## Maximum atomic spin moment and volume per atom of crystals of space group P6_3/mmc from calculation

The maximum atomic spin moment and volume per atom shown in the table for 14 crystals of space group P6_3/mmc are not measured but computed, using PBE as implemented in VASP.

| crystal | max. spin moment of an atom (μB) | volume per atom (Å³) |
|---|---|---|
| Ta4MnS8 | 3.89 | 18.6 |
| LaMnNi4Sn | 3.19 | 15.5 |
| LaCrP3 | 1.44 | 17.7 |
| Sc9V4Fe | 0.60 | 20.2 |
| Cr3GeB2 | 0.59 | 10.7 |
| ZrV2Sn3C5 | 0.44 | 16.5 |
| Ni3Mo2P | 0.12 | 12.0 |
| LaNi5Sn | 0.01 | 15.0 |
| Nb2GaCo3 | 0.00 | 13.4 |
| Zr9V4Co | 0.00 | 19.5 |
| Ca3Ni7C2 | 0.00 | 13.3 |
| Sr2V3Ir | 0.00 | 23.6 |
| Ti2CrCo3 | 0.00 | 12.4 |
| YGa9Co | 0.00 | 17.9 |

Comparing the volume per atom with the maximum atomic spin moment across the table, we find no consistent pattern connecting them.